Below are the volume per atom, minimum optical phonon frequency, band gap and maximum zone-centre phonon frequency without LO shift of 9 crystals of space group R32. All values were calculated with r2SCAN using the unnamed plane-wave code.

| crystal | volume per atom (Å³) | min. optical phonon at Γ (cm⁻¹) | band gap (eV) | max. phonon at Γ, no LO shift (cm⁻¹) |
|---|---|---|---|---|
| PtRu5 | 13.8 | 132.82 | 0.0 | 242 |
| Ti3Al2Mo3 | 15.7 | 102.03 | 0.0 | 337 |
| Pd3Se2 | 18.9 | 116.36 | 0.0 | 213 |
| IrRu5 | 13.6 | 156.25 | 0.0 | 255 |
| In4Se3S3 | 24.0 | 53.62 | 0.2 | 289 |
| AlBiO3 | 12.2 | 70.78 | 1.5 | 628 |
| YTlO3 | 14.6 | 103.14 | 1.5 | 557 |
| SrHfAl2O6 | 10.2 | -229.85 | 4.4 | 799 |
| RbBe2BO3F2 | 12.5 | 75.28 | 6.8 | 1306 |

None of the other crystals reaches the volume per atom of In4Se3S3, which is 24.0 Å³, and none goes below that of SrHfAl2O6, which is 10.2 Å³. Where the volume per atom is larger, the maximum zone-centre phonon frequency without LO shift is usually lower.

A case that breaks the pattern is Ti3Al2Mo3 next to PtRu5. Its volume per atom is larger, 15.7 Å³ compared with 13.8 Å³, and still its maximum zone-centre phonon frequency without LO shift is higher, 337 cm⁻¹ compared with 242 cm⁻¹. If we take only the 4 crystals that contain oxygen, their mean volume per atom is 12.4 Å³, while the rest of the table averages 17.2 Å³. The phonon frequencies below follow the usual convention, with imaginary frequencies listed as negative numbers. A structure with any of these is not stable in this form.